Calculations with vdW-DF3-opt2, carried out in Quantum ESPRESSO, provide the effective electron mass and effective hole mass of the 9 crystals of three elements listed in the table below.

| crystal | structure | electron mass (mₑ) | hole mass (mₑ) |
|---|---|---|---|
| Zn2BeS3 | Imm2 | 0.2 | 0.5 |
| Al4PN3 | Pm-3m | 0.3 | 0.4 |
| Ge2As2O | Cmc2_1 | 0.3 | 0.3 |
| SiPb2O4 | I4/mmm | 0.3 | 0.8 |
| ZnSn3O4 | Amm2 | 0.4 | 0.8 |
| Si5SnN8 | I-4 | 0.4 | 1.3 |
| ZnMoO4 | I4_1/a | 1.0 | 3.4 |
| MgSc2Se4 | R-3m | 2.0 | 1.3 |
| ScAlO3 | R3c | 2.8 | 1.1 |

- The effective hole mass ranges from 0.3 mₑ for Ge2As2O to 3.4 mₑ for ZnMoO4.
- A tendency can be observed for the effective electron mass to be larger in crystals whose effective hole mass is larger, though not without exceptions.
- Compared with Ge2As2O, Zn2BeS3 has the larger effective hole mass (0.5 mₑ against 0.3 mₑ) and nevertheless the smaller effective electron mass (0.2 mₑ against 0.3 mₑ), contrary to the tendency.